### Results for films that contain selenium: minimum direct gap, electron affinity and ionisation energy

I ran PBE calculations in GPAW 26.7.0 for 9 films that contain selenium, and the table gives their minimum direct gap, electron affinity and ionisation energy. The crystal structures used here had been relaxed beforehand with PBEsol.

```
crystal            crystal structure                     film  minimum direct gap (eV)  electron affinity (eV)  ionisation energy (eV)
Cd2SeS(11-20)                   R-3m                    7.8 Å                      0.2                   4.901                     5.1
AlCuSe2(110)                   I-42d                    5.9 Å                      0.9                   4.517                     5.2
Zn2HgTe2Se(100)                 Imm2                    8.6 Å                      1.2                   3.917                     5.2
Zn2Cd2SeS3(11-20)                  –   8 Å, Se at the surface                      2.2                   3.847                     6.0
ScTlSe2(11-20)                  R-3m                    3.9 Å                      2.0                   3.486                     5.5
Zn2TeSe(11-20)                  P3m1                    6.2 Å                      2.2                   3.441                     5.6
Si3SeO5(110)                       –  11 Å, Se at the surface                      2.8                   3.412                     6.2
PbSe(001)                  rock salt                   12.2 Å                      1.0                   3.319                     4.3
ZnSe(10-10)                 wurtzite                    3.5 Å                      2.6                   3.038                     5.6
```

The electron affinity is largest for Cd2SeS(11-20) (4.901 eV) and smallest for ZnSe(10-10) (3.038 eV). Where the minimum direct gap is larger, the electron affinity is mostly smaller. Against this trend, Zn2Cd2SeS3(11-20) has an electron affinity of 3.847 eV, which is larger than the 3.319 eV of PbSe(001), although its minimum direct gap of 2.2 eV is larger than the 1.0 eV of PbSe(001).